# Point defects in crystals that contain oxygen, with calculated substitution energy and maximum gap near the Fermi level

For 9 point defects in crystals that contain oxygen, the substitution energy and maximum gap near the Fermi level were calculated with PBE, using SIESTA 5.4.2. The results are given in the following table.

| crystal | crystal structure | defect | substitution energy (eV) | max. gap near the Fermi level (eV) |
|---|---|---|---|---|
| GaInO3 | R32 | Zr-doped, cell of 40 atoms | −4.516 | 1.45 |
| Sr2TiSnO6 | I4/m | Ag-doped, cell of 40 atoms | 7.747 | 2.69 |
| Li2HfWO6 | R3 | Pb-doped, cell of 40 atoms | 4.161 | 2.05 |
| SrTiO3 | P4/mmm | Y-doped, +1% biaxial strain in the (001) plane, cell of 30 atoms | 0.030 | 1.98 |
| Ta2O5 | Cmmm | N-doped, cell of 28 atoms | 4.921 | 1.03 |
| TaNbO5 | Pm | W-doped, cell of 28 atoms | 2.196 | 1.38 |
| BaTiO3 | R3m | Cs-doped, −1.6% biaxial strain in the (0001) plane, cell of 35 atoms | 5.525 | 2.52 |
| WO3 | P4/nmm | Ta-doped, cell of 32 atoms | −0.752 | 0.76 |
| Sr2ZrHfO6 | I4/m | H-doped, cell of 30 atoms | 5.984 | 3.85 |

Of all entries, Ag-doped Sr2TiSnO6 has the highest substitution energy (7.747 eV) and Zr-doped GaInO3 the lowest (−4.516 eV). In general, the substitution energy is higher where the maximum gap near the Fermi level is larger. Compared with N-doped Ta2O5, Y-doped SrTiO3 has a larger maximum gap near the Fermi level, 1.98 eV against 1.03 eV. Its substitution energy, however, is lower: 0.030 eV against 4.921 eV.